## Computed static permittivity, Poisson's ratio, lattice parameter a and electronic permittivity of selected crystals of space group P4_12_12 that contain oxygen

Listed below are the static permittivity, Poisson's ratio, lattice parameter a and electronic permittivity of 6 crystals of space group P4_12_12 that contain oxygen. All values were calculated at the PBEsol level, with VASP used throughout.

```
crystal  static relative permittivity  Poisson's ratio   a (Å)  electronic relative permittivity
LiInO2                           7.85           0.3528  5.7052                              3.90
LiScO2                           7.61           0.3719  5.5752                              3.47
LiAlO2                           6.14           0.2815  5.1732                              2.78
SiO2                             4.01          -0.2359  5.0463                              2.25
GeO2                             5.70           0.0710  4.9806                              2.96
CO2                              7.09           0.1122  4.0287                              3.31
```

A higher Poisson's ratio is, in most cases, accompanied by a larger lattice parameter a. Not every pair fits. For CO2 the Poisson's ratio is 0.1122 and the lattice parameter a is 4.0287 Å. For SiO2 they are -0.2359 and 5.0463 Å. The lattice parameter a of CO2 is smaller, although its Poisson's ratio is higher.